For 10 crystals of two elements I have put together the densities of states near the Fermi level below. None of these numbers are measured. They come from optB88-vdW calculations run in SIESTA. Before these calculations, the structures were relaxed with PBE, which is a different method from the one used for the values here. The mean atomic mass is not a result of the calculations. It follows directly from the formula.

```
crystal	structure	mean atomic mass (u)	DOS within 0.2 eV of the Fermi level (states/eV per atom)
FeIr3	Cu3Au type	158.13	1.244
HfPd5	F-43m	118.43	0.711
ZrPd5	F-43m	103.89	0.728
TiPd5	F-43m	96.66	0.788
ZrSi	Pnma	59.65	0.269
MnFe7	Cmmm	55.73	1.009
SnC6	P6/mmm	27.25	0.256
InC6	P6/mmm	26.70	0.240
MnB2	P6/mmm	25.52	0.330
TiB2	P6/mmm	23.16	0.132
```

As a rough guide, the crystals whose density of states near the Fermi level is higher are mostly also the ones whose mean atomic mass is higher. The tendency does not hold for MnFe7 and HfPd5. Although MnFe7 has a higher density of states near the Fermi level (1.009 states/eV per atom against 0.711 states/eV per atom), its mean atomic mass (55.73 u) is lower than that of HfPd5 (118.43 u).

The density of states near the Fermi level is highest for FeIr3 (1.244 states/eV per atom) and lowest for TiB2 (0.132 states/eV per atom). Look at TiPd5 0.788 states/eV per atom, ZrPd5 0.728 states/eV per atom, HfPd5 0.711 states/eV per atom, where just one element goes down the periodic table within its group. The density of states near the Fermi level decreases throughout.